For 9 crystals that contain gallium I calculated the minimum optical phonon frequency, mean nearest-neighbour distance and maximum zone-centre phonon frequency without LO shift with PET-MAD-S 1.6, using UPET, and the following table sets out the results.

| crystal | structure | min. optical phonon at Γ (cm⁻¹) | mean nearest-neighbour distance (Å) | max. phonon at Γ, no LO shift (cm⁻¹) |
|---|---|---|---|---|
| Mg10GaTl | C2 | 54 | 3.094 | 271 |
| Al2GaInSb4 | Amm2 | 33 | 2.686 | 314 |
| AlGa2InSb4 | P3m1 | 33 | 2.684 | 316 |
| LiGa2Pd | Heusler | 136 | 2.649 | 354 |
| Ga4Se2SI | Cm | -47 | 2.572 | 358 |
| Ga4InBi3P2 | R3m | 29 | 2.536 | 340 |
| Ga4As3F3 | C2 | 68 | 2.075 | 465 |
| AlGa5P2N4 | P3m1 | 57 | 2.009 | 683 |
| Ga4B2As3N3 | Cm | -70 | 1.927 | 1672 |

Where the mean nearest-neighbour distance is larger, the maximum zone-centre phonon frequency without LO shift is mostly lower. I would point to LiGa2Pd and Ga4InBi3P2 as a case that goes against this. Although LiGa2Pd has the larger mean nearest-neighbour distance (2.649 Å, compared with 2.536 Å), its maximum zone-centre phonon frequency without LO shift (354 cm⁻¹) is higher than that of Ga4InBi3P2 (340 cm⁻¹).

In this table I list imaginary phonon frequencies as negative numbers. A negative entry therefore tells us that the structure is not stable in this form.